**Data on crystals with the rock-salt structure that contain oxygen: lattice parameter a and density**

For 15 crystals with the rock-salt structure that contain oxygen, the lattice parameter a and density were calculated with PBE using VASP 6.6.1, and the results are given below.

\begin{tabular}{lrr}
\hline
crystal & a (Å) & density (g/cm³) \\
\hline
BeO & 3.649 & 3.42 \\
CoO & 4.243 & 6.51 \\
VO & 4.252 & 5.78 \\
FeO & 4.310 & 5.96 \\
ZnO & 4.338 & 6.62 \\
MnO & 4.447 & 5.36 \\
GeO & 4.766 & 5.44 \\
CdO & 4.783 & 7.80 \\
YO & 4.821 & 6.22 \\
TbO & 4.875 & 10.03 \\
HgO & 4.935 & 11.97 \\
SmO & 5.036 & 8.65 \\
EuO & 5.057 & 8.63 \\
LaO & 5.159 & 7.49 \\
PbO & 5.234 & 10.34 \\
\hline
\end{tabular}

The lattice parameter a and the density tend to rise together: a larger lattice parameter a usually goes with a higher density. The tendency does not hold for MnO and CoO. Although the lattice parameter a of MnO, 4.447 Å, is larger than that of CoO, 4.243 Å, its density of 5.36 g/cm³ is lower than the 6.51 g/cm³ of CoO. Going down the group gives a density that rises throughout: ZnO 6.62 g/cm³, CdO 7.80 g/cm³, HgO 11.97 g/cm³. At 11.97 g/cm³, the density of HgO is the highest in the table. The lowest is that of BeO, at 3.42 g/cm³. YO and TbO have nearly the same lattice parameter a, 4.821 Å and 4.875 Å, but clearly different densities, 6.22 g/cm³ and 10.03 g/cm³.